This table covers 15 films that contain oxygen. For each it gives surface energy and minimum direct gap, as calculated with PBEsol using VASP.

```
crystal,crystal structure,film,surface energy (J/m²),minimum direct gap (eV)
SiGeO4(010),Pc,15.3 Å,1.77,1.642
AlAgO2(11-20),P6_3/mmc,7.2 Å,1.40,1.504
Na2ZnSnO4(010),C2/m,4.7 Å,1.37,0.301
BAsO4(100),I-4,4.5 Å,1.37,2.829
TaAlO4(010),Pbcn,11.3 Å,1.35,3.366
Sr2LiReO6(100),I4/m,8.3 Å,1.19,0.541
ZrTiO4(100),C2/m,12.2 Å,0.90,3.429
LaCuSeO(100),P4/nmm,6.0 Å,0.85,1.051
Al2O3(100),C2/m,17.2 Å,0.76,4.559
NbCuO3(11-20),R-3c,10.3 Å,0.74,0.904
CaMgO4(001),P2_1/c,10.3 Å,0.67,3.199
Li4WO4(101),I4/m,5.8 Å,0.54,1.391
MgGeO2(001),Pnma,10.1 Å,0.53,1.963
Cd2H2BrClO2(11-20),P3m1,7.4 Å,0.35,2.830
GaNO4(100),I-4,6.8 Å,-0.34,2.455
```

The minimum direct gap and the surface energy show no clear relation here.